A table of shear modulus and volume per atom for crystals of space group Pmmm

For 9 crystals of space group Pmmm, the shear modulus and volume per atom were calculated with MACE-MPA-0 using MACE 0.3.16, and the results are collected in the following table.

```
crystal,shear modulus (GPa),volume per atom (Å³)
NbWMo2Ge8,112.99,15.81
TiNb3O8,73.04,11.91
Zr2SiGe,44.41,18.74
VMoB4,228.36,8.29
FeCu2Mo,40.24,12.94
FeNi2,89.31,11.26
Cd4Se3S,27.41,22.98
CsKNa2Au4,9.04,29.14
GeSnO4,98.16,11.24
```

Of all the entries, VMoB4 reaches the highest shear modulus and CsKNa2Au4 the lowest shear modulus, at 228.36 GPa and 9.04 GPa respectively. A tendency can be seen for the volume per atom to be smaller in crystals whose shear modulus is higher. NbWMo2Ge8 and TiNb3O8 run against this tendency: the shear modulus of NbWMo2Ge8 is higher (112.99 GPa against 73.04 GPa), yet its volume per atom is larger (15.81 Å³ against 11.91 Å³). Taken on their own, the 3 crystals that contain molybdenum give a mean shear modulus of 127.20 GPa, against 56.90 GPa for the rest.